## Screening results: maximum atomic spin moment, volume per atom and degree of spin polarisation near the Fermi level for crystals of three elements

This table brings together the maximum atomic spin moment, volume per atom and degree of spin polarisation near the Fermi level of 6 crystals of three elements. The numbers come from calculations with AM05 in VASP 6.6.1.

| crystal | structure | max. spin moment of an atom (μB) | volume per atom (Å³) | degree of spin polarisation (%) |
|---|---|---|---|---|
| PaBaO3 | cubic perovskite | 0.783 | 17.560 | 86.8 |
| MnCoPd2 | Pmmm | 3.555 | 13.313 | 58.1 |
| Al5CoW2 | P4/mmm | 1.245 | 14.184 | 55.3 |
| TiCr3N4 | Pm-3m | 2.248 | 8.719 | 49.4 |
| Fe2CoGe | F-43m | 2.615 | 11.100 | 23.1 |
| BaRuO3 | cubic perovskite | 0.724 | 12.662 | 5.0 |

The largest volume per atom belongs to PaBaO3 and the smallest volume per atom to TiCr3N4, with 17.560 Å³ and 8.719 Å³ respectively. There is a general tendency for a larger volume per atom to come with a higher degree of spin polarisation near the Fermi level, with some exceptions. Compare TiCr3N4 with BaRuO3: the degree of spin polarisation near the Fermi level is higher for TiCr3N4 (49.4 % against 5.0 %), while the volume per atom is smaller (8.719 Å³ against 12.662 Å³).